r2SCAN+D3(BJ) calculations in the unnamed code gave the maximum gap near the Fermi level and maximum atomic spin moment listed here for 16 point defects in crystals that contain oxygen. The geometries used here were relaxed with PBE beforehand.

```
crystal    crystal structure                                      defect  max. gap near the Fermi level (eV)  max. spin moment of an atom (μB)
Y2Si2O7                 C2/m            Y interstitial, cell of 34 atoms                                 4.2                               0.1
HfSiO4              I4_1/amd                Hf vacancy, cell of 35 atoms                                 4.2                               0.4
Sc2TaNbO8                 P2  Sc vacancy (site 2 of 2), cell of 23 atoms                                 3.3                               0.9
HfGeO4                I4_1/a                Ge vacancy, cell of 23 atoms                                 3.3                               0.7
La2O3                  P-3m1                   N-doped, cell of 30 atoms                                 3.3                               0.7
Sr2TiSnO6               I4/m                Sr vacancy, cell of 29 atoms                                 3.3                               0.2
Si2GeO6                   C2                Ge vacancy, cell of 35 atoms                                 3.1                               0.7
TiZnO3                Pna2_1                  Al-doped, cell of 40 atoms                                 3.1                               0.2
ZrHfO4                  C2/m                                    16.7% Sb                                 2.7                               0.2
AlGa2InO6                 Cm                  Zn-doped, cell of 30 atoms                                 2.6                               0.2
Ga2O3                   C2/m                   N-doped, cell of 30 atoms                                 2.3                               0.6
Ba2TiSnO6               Pmm2                   F-doped, cell of 40 atoms                                 2.1                               0.2
HfTiO4                    Cm  Hf vacancy (site 2 of 2), cell of 35 atoms                                 1.9                               0.7
NbBiO4                  Pnna                   N-doped, cell of 48 atoms                                 1.6                               0.6
KBa4Sb3O                Fmmm                  La-doped, cell of 36 atoms                                 0.9                               0.1
VS2O8                     R3   O vacancy (site 3 of 8), cell of 32 atoms                                 0.8                               0.8
```

Of the crystals, 3 contain silicon. Their mean maximum gap near the Fermi level is 3.8 eV, against 2.4 eV for the others. There is no clear link between maximum gap near the Fermi level and maximum atomic spin moment here.